For 9 point defects in crystals that contain oxygen, the maximum atomic spin moment and maximum gap near the Fermi level were calculated with HSEsol using VASP, and the results are given below. The crystal structures were relaxed beforehand with a different method, PBEsol.

```
crystal	crystal structure	defect	max. spin moment of an atom (μB)	max. gap near the Fermi level (eV)
YNbO4	P2/c	Nb vacancy, cell of 23 atoms	0.820	1.574
LiCoO2	R-3m	H interstitial, cell of 29 atoms	0.372	2.268
AlGaIn2O6	P-6m2	Cd-doped, cell of 30 atoms	0.113	2.851
TiO2	P4_2/mnm	Ti vacancy, cell of 23 atoms	0.782	1.533
MgO	rock salt	N-doped, cell of 32 atoms	0.506	5.016
InFe3O6	R3	Hg-doped, cell of 40 atoms	4.167	2.280
MgZnO2	R-3m	Zn vacancy, cell of 27 atoms	0.195	4.123
TaNbO5	Pmc2_1	Hf-doped, cell of 28 atoms	0.137	3.422
In3BiO6	R3	In vacancy (site 1 of 3), cell of 29 atoms	0.142	0.597
```

Of all entries, Hg-doped InFe3O6 has the largest maximum atomic spin moment, 4.167 μB, and Cd-doped AlGaIn2O6 the smallest, 0.113 μB. Across the table, knowing the maximum gap near the Fermi level of a crystal says little about its maximum atomic spin moment.